Calculated values: formation energy, lattice parameter a and Young's modulus of crystals of space group P2_1 that contain oxygen

The table below lists the formation energy, lattice parameter a and Young's modulus of 8 crystals of space group P2_1 that contain oxygen, calculated with SevenNet-l3i5 in SevenNet.

| crystal | formation energy (eV/atom) | a (Å) | Young's modulus (GPa) |
|---|---|---|---|
| TiSiN2O | -1.751 | 5.64 | 114.38 |
| ScNbO4 | -2.968 | 5.12 | 218.67 |
| NbAlO4 | -2.623 | 4.98 | 227.60 |
| SiGeP2O | -0.589 | 5.93 | 48.87 |
| LuNbO4 | -3.052 | 5.22 | 202.58 |
| SnSiO4 | -2.039 | 5.31 | 25.63 |
| ZrHf3O8 | -3.494 | 5.19 | 247.00 |
| HfSi2SnO8 | -2.548 | 5.58 | 37.39 |

Of the crystals listed, ZrHf3O8 has the highest Young's modulus, at 247.00 GPa, and SnSiO4 has the lowest, at 25.63 GPa. Crystals with a higher Young's modulus generally have a smaller lattice parameter a. The tendency does not hold for TiSiN2O and SnSiO4: TiSiN2O has the higher Young's modulus of the two, 114.38 GPa against 25.63 GPa, but its lattice parameter a, 5.64 Å, is larger than that of SnSiO4, 5.31 Å. The 4 crystals that contain silicon have a mean Young's modulus of 56.57 GPa, compared with 223.96 GPa for the rest.